## Crystals of space group I4/mcm: mean nearest-neighbour distance, lattice parameter c and density

In this section we turn to 6 crystals of space group I4/mcm, whose mean nearest-neighbour distance, lattice parameter c and density were calculated with r2SCAN+rVV10 using VASP and are set out in the table below.

| crystal | mean nearest-neighbour distance (Å) | c (Å) | density (g/cm³) |
|---|---|---|---|
| PdPb2 | 2.95 | 5.86 | 12.460 |
| BaPbO3 | 2.28 | 8.70 | 8.329 |
| GaTlSe2 | 2.63 | 6.43 | 6.922 |
| AlTlSe2 | 2.60 | 6.35 | 6.231 |
| BaZrO3 | 2.26 | 8.40 | 6.223 |
| SnSe2 | 2.63 | 7.51 | 5.998 |

Among these crystals the mean nearest-neighbour distance is largest for PdPb2, at 2.95 Å, and smallest for BaZrO3, at 2.26 Å. Comparing the mean nearest-neighbour distance with the lattice parameter c, one finds that a larger mean nearest-neighbour distance goes with a smaller lattice parameter c in most of the table. The tendency does not hold everywhere. Compared with AlTlSe2, SnSe2 has the larger mean nearest-neighbour distance (2.63 Å against 2.60 Å) but a lattice parameter c that is larger, 7.51 Å against 6.35 Å.